For 19 crystals that contain germanium, the table reports the electronic permittivity and elastic constant C11. All entries come from PBEsol calculations that we run in VASP.

| crystal | structure | electronic relative permittivity | C11 (GPa) |
|---|---|---|---|
| LiTlGeF6 | F-43m | 2.52 | 37.45 |
| GeCO4 | F-43m | 2.59 | 180.35 |
| CsGeF3 | R3c | 2.60 | 17.98 |
| TlAgGeF6 | F-43m | 2.74 | 69.27 |
| GeO2 | I-42d | 2.79 | 59.69 |
| LiAlGeO4 | I-4 | 2.86 | 81.53 |
| Li8GeO6 | R-3 | 3.30 | 198.91 |
| Ca6GeO8 | Fm-3m | 3.65 | 217.47 |
| ZrHfSiGeO8 | I-4m2 | 4.23 | 391.60 |
| ZrHfGe2O8 | P-4m2 | 4.32 | 318.95 |
| ScTaSiGeO8 | I-4m2 | 4.56 | 383.80 |
| Ge3N4 | P6_3/m | 5.12 | 296.98 |
| MgGa2GeN4 | I-4 | 5.58 | 242.69 |
| Ti2SiGeO8 | I-4m2 | 5.96 | 365.34 |
| MgGeN2 | R-3m | 6.23 | 456.54 |
| Ge2SiN4 | spinel | 6.32 | 440.71 |
| HfSi4GeN8 | F-43m | 6.42 | 386.05 |
| SiGe5N8 | R-3m | 6.56 | 525.16 |
| GeSiC2 | P-4m2 | 7.58 | 461.46 |

SiGe5N8 has the highest elastic constant C11 in the table (525.16 GPa), and CsGeF3 has the lowest elastic constant C11 (17.98 GPa). A higher elastic constant C11 mostly goes with a higher electronic permittivity in this set.

One exception is ZrHfSiGeO8: its elastic constant C11 is higher than that of MgGa2GeN4 (391.60 GPa against 242.69 GPa), yet its electronic permittivity is lower (4.23 against 5.58). Averaged over the 3 crystals that contain fluorine, the elastic constant C11 is 41.57 GPa. The other crystals give a mean of 312.95 GPa. ZrHfSiGeO8 and HfSi4GeN8 have nearly the same elastic constant C11 (391.60 GPa and 386.05 GPa) but clearly different electronic permittivity (4.23 and 6.42).